## The electronic permittivity and birefringence of crystals of space group I4/mmm

The table summarizes PBEsol results from VASP for the electronic permittivity and birefringence of 7 crystals of space group I4/mmm.

```
crystal    electronic relative permittivity  birefringence, extraordinary less ordinary index
Na6SeS2                               3.696                                           -0.0008
Mg2ZnO3                               3.841                                           -0.0281
SrC2                                  3.720                                            0.1997
K4I2BrCl                              3.098                                            0.0176
K4IBr2Cl                              2.995                                           -0.0075
Sr2SnO4                               3.973                                            0.0243
K2SrTa2O7                             4.210                                           -0.1421
```

The highest electronic permittivity in the table belongs to K2SrTa2O7 (4.210), and the lowest to K4IBr2Cl (2.995). We find no consistent pattern linking the electronic permittivity to the birefringence in this table. The electronic permittivity of Na6SeS2, 3.696, is close to that of SrC2, 3.720. Their birefringence values, however, are clearly apart (-0.0008 for Na6SeS2 and 0.1997 for SrC2).